Using the unnamed code at the PBE level, we obtain the work function, mean nearest-neighbour distance and surface energy for 9 films with (010) faces. The table below summarizes them.

```
crystal         crystal structure    film  work function (eV)  mean nearest-neighbour distance (Å)  surface energy (J/m²)
NiPtRu2(010)                 C2/m   8.1 Å                 4.8                                2.540                  2.393
Fe3Co(010)                   Cmmm   6.0 Å                 4.8                                2.433                  2.386
Nb2AsP(010)                  Imm2   6.9 Å                 4.6                                2.515                  2.355
WMoSi2Ge2(010)                 Cm   8.2 Å                 4.8                                2.594                  2.223
W2MoN3(010)                    Cm   5.7 Å                 4.4                                2.092                  1.734
TiAl2(010)                   Cmmm  18.2 Å                 4.3                                2.730                  1.559
TiNbGe4(010)                 Amm2   9.3 Å                 4.4                                2.615                  1.280
AlWMo2N4(010)                  Cm   7.7 Å                 4.1                                1.924                  1.253
Na2CoRuO4(010)               C2/m   4.5 Å                 3.3                                2.031                  0.989
```

On the whole, the work function grows with the surface energy, although the trend admits exceptions. Compare Nb2AsP(010) with WMoSi2Ge2(010). The surface energy of Nb2AsP(010) is higher (2.355 J/m² against 2.223 J/m²), while its work function is smaller (4.6 eV against 4.8 eV).